## The mean nearest-neighbour distance and elastic constant C11 of crystals of space group I4/mmm

For 10 crystals of space group I4/mmm, the mean nearest-neighbour distance and elastic constant C11 were computed with SevenNet-l3i5 in SevenNet, and the results appear in the table.

| crystal | mean nearest-neighbour distance (Å) | C11 (GPa) |
|---|---|---|
| YSc2AlN4 | 2.150 | 312.79 |
| YSc2GaN4 | 2.184 | 316.72 |
| YSc2InN4 | 2.306 | 292.37 |
| Sc2TeO2 | 2.364 | 163.85 |
| CoNi3 | 2.481 | 314.51 |
| Cs2CdCl2F2 | 2.526 | 32.29 |
| AlCu2 | 2.549 | 112.32 |
| AlPd7 | 2.742 | 207.46 |
| Ca5Te4O | 2.808 | 60.56 |
| K5Br4Cl | 3.282 | 22.86 |

The highest elastic constant C11 belonged to YSc2GaN4 (316.72 GPa), the lowest to K5Br4Cl (22.86 GPa). Broadly, the crystals with the larger mean nearest-neighbour distances were those with the lower elastic constants C11.

The tendency did not hold for CoNi3 and YSc2InN4. Although CoNi3 had the larger mean nearest-neighbour distance, 2.481 Å against 2.306 Å, its elastic constant C11 was higher (314.51 GPa against 292.37 GPa). AlPd7 and Cs2CdCl2F2 likewise went against the trend. With 2.742 Å, AlPd7 had a larger mean nearest-neighbour distance than Cs2CdCl2F2 with 2.526 Å, while the elastic constant C11 of AlPd7, 207.46 GPa, was higher than that of Cs2CdCl2F2, 32.29 GPa.